# Calculated mean nearest-neighbour distance, density and density of states near the Fermi level of crystals that contain zirconium

The table lists the mean nearest-neighbour distance, density and density of states near the Fermi level of 7 crystals that contain zirconium, calculated with PBE in SIESTA. Mean atomic masses follow directly from the formulas and are not calculation results.

\begin{tabular}{lrrrr}
\hline
crystal & mean nearest-neighbour distance (Å) & density (g/cm³) & mean atomic mass (u) & DOS within 0.2 eV of the Fermi level (states/eV per atom) \\
\hline
ZrHgH6 (R-3m) & 2.0502 & 7.506 & 37.2 & 0.216 \\
ZrTiC (R3m) & 2.1892 & 5.493 & 50.4 & 0.565 \\
Zr2TaWN2 (P4mm) & 2.2523 & 10.667 & 95.9 & 0.870 \\
ZrSi4Ge5 (Imm2) & 2.4663 & 3.922 & 56.7 & 0.249 \\
ZrAlWC (P-6m2) & 2.3692 & 8.587 & 78.5 & 0.563 \\
ZrNbO4 (R-3m) & 2.1774 & 6.302 & 41.4 & 0.963 \\
ZrNbF6 (Fm-3m) & 2.0813 & 3.402 & 37.3 & 1.062 \\
\hline
\end{tabular}

A higher mean atomic mass mostly goes with a larger mean nearest-neighbour distance, though not in every case. The trend does not hold for Zr2TaWN2 and ZrSi4Ge5, among others: Zr2TaWN2 has the higher mean atomic mass of the two (95.9 u against 56.7 u) but a smaller mean nearest-neighbour distance (2.2523 Å against 2.4663 Å). Of all entries, ZrSi4Ge5 has the largest mean nearest-neighbour distance, at 2.4663 Å, and ZrHgH6 the smallest mean nearest-neighbour distance, at 2.0502 Å.